### Calculated effective electron mass and minimum direct gap for crystals of space group P-4m2

The effective electron mass and minimum direct gap of 8 crystals of space group P-4m2 were computed in CP2K 2026.2 at the PBE level and are listed here. The crystal structures were relaxed beforehand with r2SCAN. The mean atomic mass column is derived from each formula rather than computed.

| crystal | electron mass (mₑ) | mean atomic mass (u) | minimum direct gap (eV) |
|---|---|---|---|
| ZrGeO4 | 0.261 | 37.98 | 1.11 |
| RbTiCuN2 | 0.415 | 44.98 | 1.21 |
| HfGeO4 | 0.258 | 52.52 | 1.25 |
| LaTaO4 | 0.832 | 63.98 | 2.71 |
| Hf4SiGeSn2O16 | 0.506 | 54.50 | 3.49 |
| AlB3N4 | 0.468 | 14.43 | 3.50 |
| Hf4Ti2SiGeO16 | 1.709 | 48.60 | 3.76 |
| Zr2Hf4SiGeO16 | 0.552 | 52.21 | 3.94 |

Where the effective electron mass is larger, the minimum direct gap is usually larger too. Compare LaTaO4 with AlB3N4: the effective electron mass is 0.832 mₑ against 0.468 mₑ, while the minimum direct gap is 2.71 eV against 3.50 eV, so LaTaO4 has the smaller minimum direct gap despite the larger effective electron mass.